We begin with a table of 6 crystals that contain phosphorus, giving the density, longitudinal speed of sound and Poisson's ratio of each as calculated with GFN1-xTB in the program tblite.

| crystal | structure | density (g/cm³) | longitudinal speed of sound (km/s) | Poisson's ratio |
|---|---|---|---|---|
| B6AsP2N3 | P31m | 3.655 | 10.7 | 0.2014 |
| Al8AsP7 | P3m1 | 2.456 | 6.9 | 0.2763 |
| AlGa2AsP2 | C222_1 | 3.759 | 5.4 | 0.2649 |
| Al3Ga2As4P | R3m | 4.096 | 5.1 | 0.2889 |
| Ga2AsP | P3m1 | 4.396 | 5.0 | 0.2750 |
| Ga5InAs5P | Cm | 5.032 | 4.5 | 0.2908 |

The density is highest for Ga5InAs5P (5.032 g/cm³) and lowest for Al8AsP7 (2.456 g/cm³). The density and the longitudinal speed of sound broadly move in opposite directions: the crystals with a higher density are, for the most part, those with a lower longitudinal speed of sound. Compare B6AsP2N3 with Al8AsP7: B6AsP2N3 has the higher density, 3.655 g/cm³ as against 2.456 g/cm³, and yet its longitudinal speed of sound (10.7 km/s) is higher than that of Al8AsP7 (6.9 km/s).